In this exercise we look at 9 crystals that contain boron. For each one, the Young's modulus and density of states at the Fermi level were calculated with PBE, using the unnamed plane-wave code.

\begin{tabular}{lrrr}
\hline
crystal & structure & Young's modulus (GPa) & DOS at the Fermi level (states/eV per atom) \\
\hline
Mg6Si2B & P-62m & 102.23 & 0.206 \\
YB6 & Pm-3m & 206.85 & 0.123 \\
TaInB4 & Pmmm & 220.23 & 0.254 \\
GdB6 & Pm-3m & 240.57 & 0.235 \\
MgB2 & P6/mmm & 276.92 & 0.237 \\
TaGaB4 & Pmmm & 301.61 & 0.218 \\
TaZnB4 & Pmmm & 317.69 & 0.182 \\
LaB5C & P4mm & 320.32 & 0.208 \\
TaAlB4 & Pmmm & 347.15 & 0.210 \\
\hline
\end{tabular}

The highest density of states at the Fermi level in the table belongs to TaInB4 (0.254 states/eV per atom). The lowest belongs to YB6 (0.123 states/eV per atom). If we sort the crystals by density of states at the Fermi level, the Young's modulus values come out in no recognisable order.

A useful pair to look at is Mg6Si2B and TaAlB4. With a density of states at the Fermi level of 0.206 states/eV per atom and 0.210 states/eV per atom they are close, yet the Young's modulus is 102.23 GPa for Mg6Si2B and 347.15 GPa for TaAlB4. In the sequence TaAlB4 0.210 states/eV per atom, TaGaB4 0.218 states/eV per atom, TaInB4 0.254 states/eV per atom, only one element is replaced by the next one down its group, and each step raises the density of states at the Fermi level.